This entry collects mean nearest-neighbour distance and maximum zone-centre phonon frequency without LO shift for 10 crystals of space group P6_3/mmc. The values come from PBE calculations carried out in the unnamed code.

| crystal | mean nearest-neighbour distance (Å) | max. phonon at Γ, no LO shift (cm⁻¹) |
|---|---|---|
| Li3Mg | 3.0404 | 319.4 |
| Mg3Ir | 2.8079 | 365.8 |
| TaPbS2 | 2.6077 | 375.9 |
| CaClF | 2.5419 | 321.7 |
| Pt2Si3 | 2.4777 | 331.4 |
| LaAgO2 | 2.1519 | 594.0 |
| TaC | 2.1443 | 694.1 |
| YAgO2 | 2.1266 | 620.9 |
| ScAgO2 | 2.0998 | 641.3 |
| LiScO2 | 1.8628 | 905.1 |

The highest maximum zone-centre phonon frequency without LO shift here belongs to LiScO2 (905.1 cm⁻¹), and the lowest to Li3Mg (319.4 cm⁻¹). Where the mean nearest-neighbour distance is larger, the maximum zone-centre phonon frequency without LO shift is usually lower, although the relation is not strict. The tendency does not hold for Mg3Ir and CaClF. Although Mg3Ir has a larger mean nearest-neighbour distance (2.8079 Å, against 2.5419 Å for CaClF), its maximum zone-centre phonon frequency without LO shift of 365.8 cm⁻¹ is higher than the 321.7 cm⁻¹ of CaClF. For ScAgO2 641.3 cm⁻¹, YAgO2 620.9 cm⁻¹, LaAgO2 594.0 cm⁻¹, which differ only in one element taken from successive rows of the same group, the maximum zone-centre phonon frequency without LO shift drops each time.